Calculated density, volume per atom and minimum direct gap for crystals of space group P-4m2 that contain oxygen

I calculated the density, volume per atom and minimum direct gap of 12 crystals of space group P-4m2 that contain oxygen with PBEsol, using GPAW, and the values are collected in the table below.

```json
[
  {"crystal": "MgCd3O4", "density (g/cm³)": 5.9, "volume per atom (Å³)": 14.9, "minimum direct gap (eV)": 0.16},
  {"crystal": "GeSnO4", "density (g/cm³)": 6.7, "volume per atom (Å³)": 10.6, "minimum direct gap (eV)": 0.88},
  {"crystal": "MgZn3O4", "density (g/cm³)": 5.0, "volume per atom (Å³)": 11.8, "minimum direct gap (eV)": 1.16},
  {"crystal": "CaZnO2", "density (g/cm³)": 4.4, "volume per atom (Å³)": 12.9, "minimum direct gap (eV)": 1.84},
  {"crystal": "LaNbO4", "density (g/cm³)": 6.6, "volume per atom (Å³)": 12.3, "minimum direct gap (eV)": 2.04},
  {"crystal": "YNbO4", "density (g/cm³)": 6.1, "volume per atom (Å³)": 11.2, "minimum direct gap (eV)": 2.11},
  {"crystal": "ScNbO4", "density (g/cm³)": 5.4, "volume per atom (Å³)": 10.4, "minimum direct gap (eV)": 2.17},
  {"crystal": "ZrHf2TiO8", "density (g/cm³)": 8.1, "volume per atom (Å³)": 10.6, "minimum direct gap (eV)": 2.32},
  {"crystal": "Zr2HfTiO8", "density (g/cm³)": 7.0, "volume per atom (Å³)": 10.7, "minimum direct gap (eV)": 2.34},
  {"crystal": "LuTaO4", "density (g/cm³)": 10.5, "volume per atom (Å³)": 11.0, "minimum direct gap (eV)": 2.64},
  {"crystal": "YTaO4", "density (g/cm³)": 8.2, "volume per atom (Å³)": 11.2, "minimum direct gap (eV)": 2.79},
  {"crystal": "Hf4SiGeSn2O16", "density (g/cm³)": 7.5, "volume per atom (Å³)": 12.1, "minimum direct gap (eV)": 3.29}
]
```

Of all the crystals here, LuTaO4 has the highest density, 10.5 g/cm³, and CaZnO2 the lowest density, 4.4 g/cm³. Where the minimum direct gap is larger, the density is mostly higher as well. Compare ScNbO4 with GeSnO4. The minimum direct gap of ScNbO4 is 2.17 eV, that of GeSnO4 0.88 eV, but the density of ScNbO4, 5.4 g/cm³, is lower than that of GeSnO4, 6.7 g/cm³. The density goes up with each heavier member of the group: ScNbO4 5.4 g/cm³, YNbO4 6.1 g/cm³, LaNbO4 6.6 g/cm³.